## Volume per atom, band gap and density of crystals of space group P-43m

Using PBE+D3 in SIESTA, the volume per atom, band gap and density were calculated for 11 crystals of space group P-43m, and the results are tabulated below. The mean atomic mass is not a calculated result but follows from the formula.

```
crystal   volume per atom (Å³)  band gap (eV)  density (g/cm³)  mean atomic mass (u)
In4SbAs3                30.819           0.00              5.4                100.73
In4PN3                  18.439           0.00              6.0                 66.53
Hg4Te3Se                33.789           0.00              7.8                158.02
In4As3P                 28.426           0.00              5.2                 89.38
GaIn3N4                 15.014           0.00              6.5                 58.78
AlGa3Sb4                29.778           0.22              5.0                 90.40
Ga3InN4                 12.743           0.96              6.2                 47.50
Al3InAs4                24.777           1.34              4.2                 61.93
MgZn3Te4                30.327           1.46              5.0                 91.36
ZnCd3S4                 23.388           1.49              4.7                 66.36
Mg4TeSe3                28.071           2.35              3.4                 57.72
```

On the whole, the volume per atom rises with the mean atomic mass. Compare In4PN3 with Mg4TeSe3: the mean atomic mass is 66.53 u against 57.72 u, so higher for In4PN3, while the volume per atom of In4PN3 is smaller, 18.439 Å³ against 28.071 Å³. Of all the entries, Hg4Te3Se has the largest volume per atom, at 33.789 Å³. The smallest volume per atom, 12.743 Å³, is found for Ga3InN4.